The table below lists the volume per atom, density and degree of spin polarisation near the Fermi level of 9 crystals of space group Cmmm, all calculated with PBE in VASP.

<table>
<tr><th>crystal</th><th>volume per atom (Å³)</th><th>density (g/cm³)</th><th>degree of spin polarisation (%)</th></tr>
<tr><td>TiVO4</td><td>10.381</td><td>4.340</td><td>100</td></tr>
<tr><td>TaVO4</td><td>11.287</td><td>7.255</td><td>96</td></tr>
<tr><td>NbVO4</td><td>11.153</td><td>5.158</td><td>82</td></tr>
<tr><td>CoAg</td><td>14.734</td><td>9.399</td><td>73</td></tr>
<tr><td>VWO4</td><td>10.860</td><td>7.614</td><td>68</td></tr>
<tr><td>FeCo</td><td>11.391</td><td>8.366</td><td>64</td></tr>
<tr><td>Fe5Pt</td><td>12.610</td><td>10.410</td><td>52</td></tr>
<tr><td>MnW</td><td>13.923</td><td>14.239</td><td>39</td></tr>
<tr><td>VWSe4</td><td>21.331</td><td>7.145</td><td>15</td></tr>
</table>

- Crystals with a higher degree of spin polarisation near the Fermi level mostly have a smaller volume per atom, although the trend is not strict.
- One exception to this is TaVO4, which has a higher degree of spin polarisation near the Fermi level than VWO4 (96 % against 68 %), yet its volume per atom of 11.287 Å³ is larger than the 10.860 Å³ of VWO4.
- The same happens with CoAg and FeCo: although the degree of spin polarisation near the Fermi level of CoAg is higher (73 % compared with 64 %), the volume per atom of CoAg is larger, at 14.734 Å³ against 11.391 Å³ for FeCo.